**Computed minimum direct gap and formation energy of crystals of three elements**

For 7 crystals of three elements, minimum direct gap and formation energy were calculated with r2SCAN+D3(BJ) in GPAW. The table sums up what came out.

```
crystal	structure	minimum direct gap (eV)	formation energy (eV/atom)
HfPtS4	P3m1	1.72	-1.20
Mo4Se5S3	Cm	1.57	-0.88
SrCaBr4	P4/nmm	4.16	-2.33
Sn2Se3S	P3m1	1.26	-0.48
As2Te2S	Cm	0.51	0.00
Sn2Se3S	Cm	1.27	-0.48
Bi2TeS2	I4_1md	1.48	-0.17
```

The largest minimum direct gap in the table belongs to SrCaBr4, at 4.16 eV, and the smallest to As2Te2S, at 0.51 eV. In most cases a larger minimum direct gap goes along with a lower formation energy. Bi2TeS2 and Sn2Se3S (P3m1) are a case where it does not hold. Bi2TeS2 has 1.48 eV for minimum direct gap and Sn2Se3S (P3m1) has 1.26 eV, yet the formation energy of Bi2TeS2 is higher, at −0.17 eV/atom against −0.48 eV/atom.